VASP 6.6.1 calculations with revTPSS gave the maximum atomic spin moment and maximum gap near the Fermi level of the 9 point defects in crystals that contain hafnium set out in the table. The geometries used here come from an earlier relaxation with PBEsol.

| crystal | crystal structure | defect | max. spin moment of an atom (μB) | max. gap near the Fermi level (eV) |
|---|---|---|---|---|
| ZrHfGe2O8 | I-4 | P-doped, cell of 24 atoms | 0.1 | 1.1 |
| HfSi5N8 | I-4 | N vacancy (next to 3 Si), cell of 27 atoms | 0.2 | 1.1 |
| Mg4HfN4 | P-43m | C-doped, cell of 36 atoms | 0.3 | 1.5 |
| HfTiO4 | Pmc2_1 | In-doped, cell of 24 atoms | 0.3 | 3.4 |
| HfTiPb2O6 | R3m | 25% Ag | 0.3 | 2.0 |
| Zr2HfTiO8 | I-4 | Zr vacancy (4-fold site), cell of 23 atoms | 0.4 | 2.8 |
| Zr2HfGeO8 | I-4 | N-doped, cell of 24 atoms | 0.5 | 2.4 |
| ZrHfO4 | P-4m2 | 12.5% Ta, +1.2% biaxial strain in the (001) plane | 0.5 | 3.7 |
| HfSiO4 | I4_1/amd | Nb-doped, cell of 36 atoms | 0.9 | 3.2 |

Maximum atomic spin moment and maximum gap near the Fermi level broadly go together here: a larger maximum atomic spin moment usually comes with a larger maximum gap near the Fermi level. Compare N-doped Zr2HfGeO8 and In-doped HfTiO4. Although N-doped Zr2HfGeO8 has the larger maximum atomic spin moment (0.5 μB, with 0.3 μB for In-doped HfTiO4), its maximum gap near the Fermi level is smaller, at 2.4 eV against 3.4 eV. For maximum atomic spin moment, the extremes are Nb-doped HfSiO4 at 0.9 μB and P-doped ZrHfGe2O8 at 0.1 μB, the former being the largest and the latter the smallest in the set.